### Results for point defects in crystals that contain cadmium: calculated defect formation energy and gap between filled and empty levels

Calculations with r2SCAN in VASP 6.6.1 provided the defect formation energy and gap between filled and empty levels of 15 point defects in crystals that contain cadmium, which are presented in the following table.

| crystal | crystal structure | defect | defect formation energy (eV) | gap between filled and empty levels (eV) |
|---|---|---|---|---|
| ZnCd5Te5S | P3m1 | S-on-Te antisite (site 2 of 5), cell of 36 atoms | -0.041 | 0.6 |
| Zn2Cd5Se6S | R3m | Cd-on-Zn antisite (site 2 of 2), cell of 42 atoms | 0.031 | 1.1 |
| Cd3HgSeS3 | P3m1 | Cd interstitial, cell of 33 atoms | 0.769 | 0.3 |
| CdGeAs2 | I-42d | Ge-on-As antisite, cell of 32 atoms | 1.175 | 0.0 |
| ZnCd3HgSe5 | Cm | Se vacancy (site 6 of 6), cell of 39 atoms | 1.803 | 1.3 |
| Na2SrCdSb2 | Pmc2_1 | Sb vacancy (next to 2 Cd, 6 Na and 1 Sr), cell of 23 atoms | 2.317 | 0.0 |
| CdPbAs2 | I-42d | Cd vacancy, cell of 31 atoms | 2.347 | 0.0 |
| CdSnAs2 | I-42d | Cd vacancy, cell of 31 atoms | 2.537 | 0.0 |
| Cd4TeSeS2 | Pm | Cd-on-Te antisite, cell of 32 atoms | 2.737 | 0.4 |
| ZnCd3S4 | P-43m | Cd interstitial, cell of 33 atoms | 2.773 | 1.1 |
| Cd2SiGeAs4 | I-4 | Si vacancy, cell of 31 atoms | 3.079 | 0.0 |
| ZnCd5O6 | P-3m1 | O vacancy (site 3 of 3), cell of 35 atoms | 3.582 | 0.0 |
| CsCdF3 | cubic perovskite | Cu interstitial, cell of 41 atoms | 4.370 | 0.0 |
| MgCdSe2 | P3m1 | Se-on-Mg antisite, cell of 36 atoms | 4.753 | 1.4 |
| Mg4ZnCdO6 | Cm | O vacancy (next to 1 Cd and 3 Mg), cell of 35 atoms | 4.884 | 2.2 |

For the crystals listed, gap between filled and empty levels and defect formation energy appear to be unrelated, at least in any clear way. The O vacancy in Mg4ZnCdO6 shows the highest defect formation energy in the set, 4.884 eV, while the lowest defect formation energy, -0.041 eV, is found for the S-on-Te antisite in ZnCd5Te5S.

The defects considered carry no charge. Their energies are stated for atoms exchanged with the pure elements.